Crystals of three elements: band gaps

The calculations used revTPSS as implemented in VASP. They were carried out for 11 crystals of three elements. The table gives the resulting band gaps. Before these calculations, all structures were relaxed with PBEsol. Unlike the other columns, the mean atomic mass is fixed by the formula.

| crystal | structure | band gap (eV) | mean atomic mass (u) |
|---|---|---|---|
| MgCoF4 | Cmmm | 1.350 | 26.5 |
| YAlN2 | R-3m | 0.631 | 36.0 |
| CaSb2O6 | P-31m | 3.062 | 42.2 |
| Ge3Sn3N8 | R3 | 0.720 | 49.0 |
| K5CuSe3 | P-62m | 0.812 | 55.1 |
| TiNbCo6 | P-6m2 | 0.000 | 61.8 |
| DyTaO4 | P2/c | 0.619 | 67.9 |
| InAlSb2 | R3m | 0.677 | 96.3 |
| WMoB | P3m1 | 0.000 | 96.9 |
| LaAgSb2 | P4/nmm | 0.000 | 122.6 |
| Mn3Pt2Re3 | P-6m2 | 0.000 | 139.2 |

In most pairs of crystals, the one with the larger band gap has the lower mean atomic mass. An exception appears with K5CuSe3 and YAlN2. With 0.812 eV, K5CuSe3 has the larger band gap, while YAlN2 has 0.631 eV. The mean atomic mass of K5CuSe3, 55.1 u, is higher than the 36.0 u of YAlN2.